Calculations with r2SCAN+D4 in the unnamed code provided the band gap and ionisation energy of 11 films with (11-20) faces, which are presented in the following table. The geometries were taken from an earlier relaxation with r2SCAN.

```
crystal            crystal structure    film  band gap (eV)  ionisation energy (eV)
GaInBiAs(11-20)                  R3m  13.2 Å           0.48                   4.552
GaInAs2(11-20)                   R3m  10.4 Å           1.10                   5.122
MgS2(11-20)                     R-3m  10.0 Å           1.41                   5.188
HgZnTe2(11-20)                   R3m   8.9 Å           1.42                   5.327
ZnHgTeSe(11-20)                 P3m1   8.5 Å           1.52                   5.484
Al2In2P3N(11-20)                P3m1   3.8 Å           2.38                   5.799
ZnSe(11-20)                 wurtzite   6.1 Å           2.81                   6.178
CaSb2O6(11-20)                 P-31m   5.3 Å           2.87                   7.201
Be4CdSe2S3(11-20)                R3m   5.4 Å           2.89                   6.379
Zn2BeSe2S(11-20)                P3m1   7.6 Å           3.04                   6.148
MgZnSe2(11-20)                  P3m1   6.2 Å           3.05                   6.213
```

With a band gap of 3.05 eV, MgZnSe2(11-20) stands at the top of the set. GaInBiAs(11-20) stands at the bottom, with 0.48 eV. For most pairs of crystals in the table, the one with the higher ionisation energy also has the larger band gap.

One departure from the trend concerns CaSb2O6(11-20) and Zn2BeSe2S(11-20). With 7.201 eV against 6.148 eV, CaSb2O6(11-20) has the higher ionisation energy, but its band gap (2.87 eV) is smaller than that of Zn2BeSe2S(11-20) (3.04 eV). Taking separately the 3 crystals that contain indium, one finds a mean band gap of 1.32 eV for them and of 2.38 eV for the rest.